For 11 crystals that contain copper, the densities of states near the Fermi level were calculated with PW91 in Quantum ESPRESSO, and the results are collected in the following table. Prior to these calculations, the structures had been relaxed with PBEsol. It should be borne in mind that the mean atomic mass is determined by the chemical formula alone and was not calculated.

| crystal | structure | DOS within 0.2 eV of the Fermi level (states/eV per atom) | mean atomic mass (u) |
|---|---|---|---|
| ZnCuSe2 | R3m | 0.479 | 72 |
| CuSbTe2 | R-3m | 0.342 | 110 |
| MgCuP | P6_3/mmc | 0.113 | 40 |
| SrCuP | P6_3/mmc | 0.112 | 61 |
| Cu3AsP | P-6m2 | 0.749 | 59 |
| Al2Cu | I4/mmm | 0.361 | 39 |
| CdCuP | P6_3/mmc | 0.281 | 69 |
| CuPtMo6 | Pm-3 | 0.840 | 104 |
| Ga2Cu | P4/mmm | 0.252 | 68 |
| Al2Ni2CuRu | P-4m2 | 0.824 | 56 |
| TiAlCoCu | P4mm | 0.696 | 49 |

Of all entries, the density of states near the Fermi level of CuPtMo6 is the highest, with 0.840 states/eV per atom. The density of states near the Fermi level of SrCuP is the lowest, with 0.112 states/eV per atom. The mean atomic mass and the density of states near the Fermi level do not appear to be related in any clear way for the crystals listed here.